# Table of ionisation energy, minimum direct gap and electron affinity for films with (010) faces

We calculate the ionisation energy, minimum direct gap and electron affinity of 14 films with (010) faces with RPBE, using SIESTA 5.4.2, and collect the results in the table below. All structures come from a prior relaxation with PBEsol.

```
crystal       crystal structure   film  ionisation energy (eV)  minimum direct gap (eV)  electron affinity (eV)
YScN2(010)                 C2/m  5.0 Å                     2.4                     0.32                   2.188
ScInN2(010)              Pna2_1  3.5 Å                     4.1                     2.02                   2.117
NbGaO4(010)                Cmmm  6.7 Å                     7.0                     2.87                   4.132
ZnGeN2(010)              P2_1/c  9.6 Å                     5.6                     1.69                   3.952
AgPS3(010)                 C2/m  6.7 Å                     5.5                     1.98                   3.542
NbVO5(010)                   Cm  3.7 Å                     6.4                     2.29                   4.203
MgZn3O4(010)                 Cm  6.5 Å                     5.5                     2.14                   3.331
TiO2(010)                P2_1/c  4.9 Å                     6.3                     2.93                   3.377
HfSnO4(010)              P2_1/m  6.9 Å                     6.5                     2.93                   3.659
Sc2AlN3(010)               C2/c  9.3 Å                     3.7                     1.25                   2.863
PbSO3(010)               P2_1/m  8.0 Å                     5.7                     2.67                   3.116
AlInO3(010)                  Cc  6.1 Å                     6.3                     2.20                   4.115
GeSn2N4(010)             P2_1/m  6.6 Å                     5.5                     0.47                   5.082
Si2GeC(010)                  Cm  6.8 Å                     4.8                     0.45                   4.478
```

For the 7 crystals that contain oxygen, the mean minimum direct gap is 2.58 eV. For all others it is 1.17 eV. Most crystals that have a larger minimum direct gap also show a higher ionisation energy.

Compare ScInN2(010) with GeSn2N4(010): ScInN2(010) has the larger minimum direct gap, 2.02 eV against 0.47 eV, while its ionisation energy of 4.1 eV is lower than the 5.5 eV of GeSn2N4(010). We see the same break for MgZn3O4(010) compared with ZnGeN2(010). The minimum direct gap of MgZn3O4(010) is larger, at 2.14 eV against 1.69 eV for ZnGeN2(010), while its ionisation energy is lower, at 5.5 eV against 5.6 eV.